# Mean nearest-neighbour distance, ionisation energy and band gap of films with (110) faces

Each row gives one of 17 films with (110) faces. The columns hold the mean nearest-neighbour distance, ionisation energy and band gap, as calculated with r2SCAN in VASP.

| crystal | crystal structure | film | mean nearest-neighbour distance (Å) | ionisation energy (eV) | band gap (eV) |
|---|---|---|---|---|---|
| LaSO(110) | Cmce | 10.9 Å | 2.216 | 3.810 | 2.213 |
| SrC2(110) | I4/mmm | 14.6 Å | 1.763 | 4.839 | 2.010 |
| MgTe2(110) | Pa-3 | 7.4 Å | 2.792 | 4.974 | 1.165 |
| InCuSe2(110) | I-42d | 8.2 Å | 2.417 | 5.160 | 0.901 |
| InN(110) | zinc blende | 14.1 Å | 2.136 | 5.302 | 0.436 |
| AlCuS2(110) | I-42d | 7.4 Å | 2.214 | 5.625 | 2.078 |
| AlN(110) | zinc blende | 10.8 Å | 1.849 | 5.747 | 3.113 |
| ZnSiP2(110) | I-42d | 7.6 Å | 2.236 | 5.764 | 1.151 |
| MgTe(110) | zinc blende | 6.9 Å | 2.740 | 5.925 | 2.730 |
| CdSe(110) | zinc blende | 8.8 Å | 2.605 | 6.000 | 1.777 |
| ZrO2(110) | I4_1/amd | 7.1 Å | 2.001 | 6.116 | 3.755 |
| Zn2CdS3(110) | Cmc2_1 | 17.5 Å | 2.342 | 6.255 | 2.498 |
| Zn3SO2(110) | Cmc2_1 | 10.2 Å | 2.002 | 6.604 | 2.195 |
| CaBrCl(110) | P2/m | 3.5 Å | 2.724 | 6.697 | 4.750 |
| LiF(110) | rock salt | 12.9 Å | 1.941 | 7.544 | 6.976 |
| YAsO4(110) | I4_1/amd | 5.0 Å | 1.794 | 7.915 | 4.277 |
| SiGeO4(110) | C222_1 | 5.0 Å | 1.652 | 8.781 | 5.014 |

The band gap ranges from 0.436 eV for InN(110) to 6.976 eV for LiF(110). A higher ionisation energy usually goes with a larger band gap here. This is a tendency, not a strict rule. Compare ZnSiP2(110) with LaSO(110). The ionisation energy of ZnSiP2(110) is higher, at 5.764 eV versus 3.810 eV. Its band gap, at 1.151 eV versus 2.213 eV, is smaller all the same.